# A table of crystals of space group C2/m with their effective electron mass, effective hole mass and band gap

For this exercise, the effective electron mass, effective hole mass and band gap of 8 crystals of space group C2/m were calculated with r2SCAN, using the unnamed code, and collected in the table below. Only the mean atomic mass was independent of the calculations, being fixed by the formula of each crystal.

| crystal | mean atomic mass (u) | electron mass (mₑ) | hole mass (mₑ) | band gap (eV) |
|---|---|---|---|---|
| Mg2ZnC3N6 | 19.51 | 1.0 | 1.00 | 3.5 |
| Sc2AlN3 | 26.49 | 0.3 | 0.35 | 0.9 |
| Ba2Nb2O7 | 52.04 | 0.6 | 2.76 | 4.8 |
| Ba2Sn3O8 | 58.37 | 0.4 | 2.17 | 2.8 |
| LuYO3 | 62.37 | 0.8 | 0.99 | 4.7 |
| Zr2PtSnS8 | 62.73 | 0.4 | 0.75 | 0.8 |
| Ta2ZnCd3N6 | 70.71 | 0.7 | 0.57 | 1.4 |
| TlAu7O4 | 137.26 | 0.4 | 0.38 | 1.0 |

- Reading down the column, we found the largest band gap for Ba2Nb2O7 (4.8 eV) and the smallest band gap for Zr2PtSnS8 (0.8 eV).
- On the whole, the band gap was larger where the effective hole mass was larger.
- One exception was Ba2Sn3O8. Its effective hole mass of 2.17 mₑ was larger than the 0.99 mₑ of LuYO3, but its band gap of 2.8 eV was smaller than the 4.7 eV of LuYO3.
- For the 4 entries that contain oxygen, the mean band gap came to 3.3 eV, whereas the other entries gave 1.6 eV.